# A table of surface energy and band gap for films with (11-20) faces

The table below lists the surface energy and band gap of 10 films with (11-20) faces, all calculated with PBE in Quantum ESPRESSO.

| crystal | crystal structure | film | surface energy (J/m²) | band gap (eV) |
|---|---|---|---|---|
| Ga2In3Sb4As(11-20) | R3m | 6.8 Å | 0.39 | 0.3 |
| Ga5SbAs4(11-20) | R3m | 4.1 Å | 0.39 | 1.4 |
| ZrTaCN(11-20) | P3m1 | 6.3 Å | 2.85 | 0.0 |
| ZrTe(11-20) | NiAs type | 3.7 Å | 0.72 | 0.0 |
| Ge4SnTe4S(11-20) | R3m | 6.3 Å | 0.32 | 0.7 |
| Zn5Te3Se2(11-20) | R3m | 8.5 Å | 0.22 | 1.7 |
| Al3Ga2Sb4As(11-20) | R3m | 6.5 Å | 0.53 | 0.2 |
| TaMoCN(11-20) | P3m1 | 7.3 Å | 2.61 | 0.0 |
| NbP(11-20) | WC type | 8.3 Å | 2.32 | 0.0 |
| TiTaAlC(11-20) | P-3m1 | 6.2 Å | 2.59 | 0.0 |

As a rule, though not without exceptions, the crystals whose surface energy is higher have a smaller band gap. Not every pair follows this pattern. Compare Ga5SbAs4(11-20) and Ge4SnTe4S(11-20): Ga5SbAs4(11-20) has the higher surface energy, 0.39 J/m² to 0.32 J/m², and still its band gap, 1.4 eV, is larger than the 0.7 eV of Ge4SnTe4S(11-20). At one end of the range is ZrTaCN(11-20), whose surface energy is highest in the table at 2.85 J/m², and at the other end is Zn5Te3Se2(11-20), whose surface energy is lowest, at 0.22 J/m². It helps to split the table in two. Of the crystals, 3 contain carbon, and their mean surface energy is 2.68 J/m², whereas the other crystals have a mean of 0.70 J/m².